Values: volume per atom and density of 8 crystals that contain silver, obtained from SevenNet-0 calculations run in SevenNet. Unlike the other columns, the mean atomic mass is fixed by the formula.

| crystal | structure | volume per atom (Å³) | density (g/cm³) | mean atomic mass (u) |
|---|---|---|---|---|
| K2CrAgF6 | Fm-3m | 16.56 | 3.5 | 35 |
| NaAgF3 | cubic perovskite | 16.41 | 3.8 | 38 |
| CsAgF3 | I4/mcm | 19.03 | 5.2 | 60 |
| CuAgSi4As6 | Cm | 22.01 | 4.6 | 61 |
| NiAg | CsCl type | 13.99 | 9.9 | 83 |
| MgAg2SiTe4 | I-42m | 32.13 | 5.0 | 97 |
| Ag3Pd3Sn2 | Pmm2 | 17.70 | 10.3 | 110 |
| Cu2AgAuSn2 | I4mm | 18.85 | 9.8 | 112 |

Broadly, density and mean atomic mass rise together, so a higher density usually means a higher mean atomic mass. CsAgF3 goes against this: its density is higher than that of CuAgSi4As6 (5.2 g/cm³ against 4.6 g/cm³), yet its mean atomic mass is lower (60 u against 61 u). Volume per atom is 22.01 Å³ for CuAgSi4As6 and 19.03 Å³ for CsAgF3. This difference is why CuAgSi4As6 is less dense despite its heavier atoms. The density is highest for Ag3Pd3Sn2, at 10.3 g/cm³, and lowest for K2CrAgF6, at 3.5 g/cm³. Mean density: 4.2 g/cm³ for the 3 crystals that contain fluorine, 7.9 g/cm³ for the rest.